Films with (11-20) faces: calculated density of states near the Fermi level and net spin moment per atom

Calculated values of the density of states near the Fermi level and net spin moment per atom are reported for 8 films with (11-20) faces. GPAW was used throughout, with PBE as the method.

```
crystal,crystal structure,film,DOS within 0.2 eV of the Fermi level (states/eV per atom),net moment per atom (μB)
NiPt(11-20),R-3m,5.4 Å,1.83,0.60
CoRh(11-20),R-3m,7.9 Å,1.46,1.23
Zr3Hf2Fe(11-20),–,"10 Å, Fe at the surface",1.11,0.02
FeNi(11-20),WC type,5.0 Å,1.01,1.81
CoAg(11-20),R-3m,4.1 Å,1.00,0.94
MnCrTe2(11-20),R3m,4.4 Å,0.59,2.25
CrSb(11-20),NiAs type,8.0 Å,0.56,1.50
Ta5V2N7(11-20),–,"10 Å, V at the surface",0.27,0.23
```

No consistent trend linking the density of states near the Fermi level to the net spin moment per atom can be identified from the values listed.